Below are density, lattice parameter a and lattice parameter b for 7 crystals of space group Immm that contain selenium. Every value is a calculated result. The calculations used LDA and were run in CP2K 2026.2.

```
crystal	density (g/cm³)	a (Å)	b (Å)
Mg5Zn2Se7	4.890	3.81	5.386
Mg5Cd2Se7	5.140	3.89	5.491
Ge3Se2S	5.592	3.85	5.451
Sn3Se2S	6.089	4.13	5.841
GaIn2Te2Se	6.810	4.14	5.989
Cd3Se2S	6.918	3.89	5.536
Pb3Se2S	8.578	4.20	5.945
```

The lattice parameter a and the lattice parameter b mostly rise together. Where the lattice parameter a is larger, the lattice parameter b is usually larger too. Compare Pb3Se2S with GaIn2Te2Se. The lattice parameter a is 4.20 Å for Pb3Se2S and 4.14 Å for GaIn2Te2Se, so it is larger for Pb3Se2S. The lattice parameter b is 5.945 Å for Pb3Se2S and 5.989 Å for GaIn2Te2Se, which is smaller for Pb3Se2S. The lattice parameter b ranges from 5.386 Å for Mg5Zn2Se7 to 5.989 Å for GaIn2Te2Se. The series Ge3Se2S 5.451 Å, Sn3Se2S 5.841 Å, Pb3Se2S 5.945 Å replaces one element by the next one down its group. Each step raises the lattice parameter b. Densities from LDA are usually slightly too high. This is because LDA usually gives slightly smaller volumes than measured.